Calculated elastic constant C33, maximum zone-centre phonon frequency without LO shift, elastic constant C44 and shear modulus of crystals of space group P4/mmm that contain nitrogen

The table lists the elastic constant C33, maximum zone-centre phonon frequency without LO shift, elastic constant C44 and shear modulus of 18 crystals of space group P4/mmm that contain nitrogen. We calculate all values with PBEsol in VASP 6.6.1.

| crystal | C33 (GPa) | max. phonon at Γ, no LO shift (cm⁻¹) | C44 (GPa) | shear modulus (GPa) |
|---|---|---|---|---|
| HfVCN | 717.4 | 650 | 173.11 | 189.2 |
| Nb2CN | 703.5 | 556 | 146.05 | 190.7 |
| Ti4CN3 | 625.0 | 635 | 184.30 | 207.5 |
| Hf3VN4 | 582.6 | 691 | 110.21 | 160.4 |
| TiAlN2 | 468.4 | 602 | 194.14 | 197.5 |
| Sc3AlN4 | 418.6 | 742 | 178.80 | 166.7 |
| GaAlN2 | 398.0 | 642 | 254.33 | 183.4 |
| Sc3GaN4 | 383.7 | 679 | 157.78 | 150.4 |
| Sc3InN4 | 353.8 | 611 | 142.91 | 139.0 |
| ScGaN2 | 343.2 | 551 | 153.81 | 141.6 |
| Ti2SnBrN3 | 305.9 | 522 | 52.02 | 91.1 |
| YInN2 | 301.0 | 463 | 107.82 | 107.9 |
| Sc2InBN4 | 244.4 | 1081 | 65.47 | 82.1 |
| CaMg2AsN | 161.9 | 515 | 57.50 | 65.4 |
| AgAu2N | 159.5 | 512 | 10.39 | 26.2 |
| Li5GaTeN2 | 151.4 | 793 | 12.85 | 22.7 |
| BaNa2IN | 82.2 | 282 | 18.77 | 22.1 |
| CsN3 | 51.7 | 2173 | 1.61 | 5.4 |

A higher elastic constant C44 mostly goes with a higher shear modulus in this set. Compared with Nb2CN, Sc3AlN4 has a higher elastic constant C44 (178.80 GPa against 146.05 GPa), yet a lower shear modulus (166.7 GPa against 190.7 GPa), contrary to the trend. The table spans elastic constant C44 values between 1.61 GPa, for CsN3, and 254.33 GPa, for GaAlN2.